# Point defects in crystals that contain indium: change in volume per atom, density of states near the Fermi level and distance to the site's neighbours

Calculated values of change in volume per atom, density of states near the Fermi level and distance to the site's neighbours for 17 point defects in crystals that contain indium follow. Method: PBE, program: VASP 6.6.1.

| crystal | crystal structure | defect | change in volume (%) | DOS within 0.4 eV of the Fermi level (states/eV per atom) | mean distance to neighbours (Å) |
|---|---|---|---|---|---|
| InTl | R-3m | 6.25% Cd | -0.2 | 0.7 | 3.42 |
| GaInBi2 | R-3m | Ge-doped, cell of 28 atoms | -1.1 | 0.6 | 3.06 |
| In2Bi3Sb | P-6m2 | Ge-doped, cell of 24 atoms | -1.3 | 0.6 | 3.02 |
| KIn4 | I4/mmm | Cs-doped, cell of 25 atoms | 1.5 | 0.4 | 3.97 |
| In3Pt2Sn | R3m | 16.7% Ag | -1.7 | 0.4 | 2.80 |
| LuInCu2 | Heusler | 12.5% Ag | 2.5 | 0.4 | 2.92 |
| ScInCu2 | Heusler | Pb-doped, cell of 32 atoms | 0.8 | 0.3 | 2.86 |
| Li4In2CdPd | R3m | Au-doped, cell of 32 atoms | -1.3 | 0.3 | 3.02 |
| In2PTe | R-3m | Cl-doped, cell of 28 atoms | 2.6 | 0.3 | 3.09 |
| InCuSe2 | R3m | 12.5% I | 4.3 | 0.3 | 3.07 |
| AlIn3P2N2 | Cmm2 | 16.7% Hg | -0.1 | 0.2 | 2.46 |
| In2SbP | R3m | 25% S | 2.1 | 0.2 | 2.75 |
| Ga2InSbP2 | P3m1 | Mg-doped, cell of 24 atoms | -2.3 | 0.1 | 2.65 |
| InBP2 | R3m | Si-doped, −1% biaxial strain in the (0001) plane, cell of 28 atoms | 0.6 | 0.1 | 2.20 |
| GaInSb2 | R3m | 12.5% Pb | 2.5 | 0.1 | 2.98 |
| Na5In3O4 | Pmm2 | 11.1% Pb | 1.4 | 0.1 | 2.52 |
| InN | rock salt | 12.5% O | 2.2 | 0.1 | 2.41 |

Cs-doped KIn4 has the largest distance to the site's neighbours in the table, 3.97 Å, and Si-doped InBP2 the smallest, 2.20 Å. Crystals with a higher density of states near the Fermi level mostly have a larger distance to the site's neighbours as well. Ge-doped In2Bi3Sb and Cl-doped In2PTe go against this: Ge-doped In2Bi3Sb has the higher density of states near the Fermi level (0.6 states/eV per atom against 0.3 states/eV per atom), yet its distance to the site's neighbours is smaller, 3.02 Å against 3.09 Å.